The table below gives the volume per atom, minimum direct gap and formation energy of 12 crystals of two elements, calculated with r2SCAN in VASP.

```
crystal,structure,volume per atom (Å³),minimum direct gap (eV),formation energy (eV/atom)
SiGe3,P2_1/m,22.056,0.3,0.0247
ZnP4,P4_12_12,18.238,1.2,-0.1494
CaC2,R-3m,17.000,4.3,-0.1649
AlAs,Pa-3,21.143,0.8,-0.4537
CdS,R3m,25.464,1.6,-0.7966
Ta2S5,Pbam,26.421,0.8,-0.8220
InO,I4/mmm,18.302,1.1,-1.5695
Hf3N4,C2/m,13.009,1.4,-1.9876
LiCl,wurtzite,20.247,6.8,-2.0823
RbBr,rock salt,41.534,4.9,-2.0851
KCl,CsCl type,26.747,6.0,-2.1740
SiO2,Fd-3m,16.904,6.0,-3.0373
```

Of the crystals listed, LiCl has the largest minimum direct gap (6.8 eV) and SiGe3 the smallest minimum direct gap (0.3 eV). There is a general tendency for a larger minimum direct gap to be accompanied by a lower formation energy. One departure from the tendency involves CaC2 and InO. Although CaC2 has the larger minimum direct gap of the two, at 4.3 eV against 1.1 eV, its formation energy of -0.1649 eV/atom is higher than the -1.5695 eV/atom of InO.